The effective hole mass and band gap of 14 crystals that contain selenium follow, all computed in VASP with HSE06.

| crystal | structure | hole mass (mₑ) | band gap (eV) |
|---|---|---|---|
| AgAu2PSe4 | I-42m | 0.13 | 0.418 |
| AgSbSeS | R3m | 0.24 | 0.518 |
| MgPb2SeS2 | P-3m1 | 0.25 | 0.827 |
| HfSe2 | Pca2_1 | 0.27 | 1.496 |
| HfSe2 | P4_2/nmc | 0.31 | 0.810 |
| In2TeSe | Fmmm | 0.31 | 0.366 |
| CaSe | CsCl type | 0.32 | 1.573 |
| ScAgSeS | R3m | 0.33 | 2.129 |
| MgCd3Se4 | P-43m | 0.34 | 1.998 |
| Zn2SeS | P-4m2 | 0.37 | 2.700 |
| Al2AgAsSe2 | I-4m2 | 0.39 | 1.888 |
| Al4SeC2S | I-4 | 0.45 | 2.295 |
| GeSe2 | I-42d | 0.52 | 2.685 |
| LiCdAgSiSe4 | I-4 | 0.90 | 2.107 |

Of all entries, LiCdAgSiSe4 has the largest effective hole mass, 0.90 mₑ, and AgAu2PSe4 the smallest, 0.13 mₑ. Sorting by effective hole mass roughly sorts by band gap too: the larger the effective hole mass, the larger the band gap, on the whole. Exceptions exist, among them LiCdAgSiSe4 and Zn2SeS. The effective hole mass of LiCdAgSiSe4 is larger (0.90 mₑ versus 0.37 mₑ), while its band gap is smaller (2.107 eV versus 2.700 eV).